**Effective hole mass, minimum direct gap and formation energy of crystals of space group R3m that contain phosphorus, calculated**

We calculated effective hole mass, minimum direct gap and formation energy for 15 crystals of space group R3m that contain phosphorus. The runs used PBE in Quantum ESPRESSO 7.5. Results are in the table. Mean atomic mass comes from the chemical formula, not from the calculations.

```
crystal,hole mass (mₑ),minimum direct gap (eV),formation energy (eV/atom),mean atomic mass (u)
B4SbAsP2,0.30,1.7,-0.0105,37.73
Al4Sb2AsP,0.22,0.4,-0.3037,57.17
Al2In3As2P3,0.15,0.5,-0.3325,64.12
Al2Ga5As5P2,0.14,0.7,-0.4077,59.94
Al5SbAs3P,0.27,0.6,-0.4168,51.24
AlGa4P5,0.22,1.6,-0.4697,46.07
Al5Ga2As5P2,0.22,1.1,-0.4804,50.78
Al4InAs2P3,0.30,1.7,-0.4876,46.55
Al5As4P,0.26,1.9,-0.5131,46.56
Al4As3P,0.26,1.9,-0.5207,45.46
Al7As5P2,0.28,1.9,-0.5238,44.67
Al4InP5,0.37,1.9,-0.5370,37.76
Li2Zn2AsP,0.16,0.9,-0.5382,41.76
Al5AsP4,0.36,2.3,-0.6012,33.37
Al8AsP7,0.40,2.3,-0.6145,31.72
```

The effective hole mass of Al8AsP7 is the largest in the set (0.40 mₑ). The effective hole mass of Al2Ga5As5P2 is the smallest (0.14 mₑ). Crystals with a larger minimum direct gap mostly have a larger effective hole mass as well.

An exception: AlGa4P5 has a larger minimum direct gap than Al5SbAs3P (1.6 eV, 0.6 eV), but a smaller effective hole mass (0.22 mₑ, 0.27 mₑ). Compare also Al2Ga5As5P2 with Al4Sb2AsP. The minimum direct gap is larger for Al2Ga5As5P2 (0.7 eV) than for Al4Sb2AsP (0.4 eV). The effective hole mass does not follow. It is smaller for Al2Ga5As5P2 (0.14 mₑ) than for Al4Sb2AsP (0.22 mₑ). The 3 crystals that contain gallium have a mean effective hole mass of 0.19 mₑ. The others average 0.28 mₑ. Some of these crystals exist only on paper. Calculations like these do not show which ones can be made.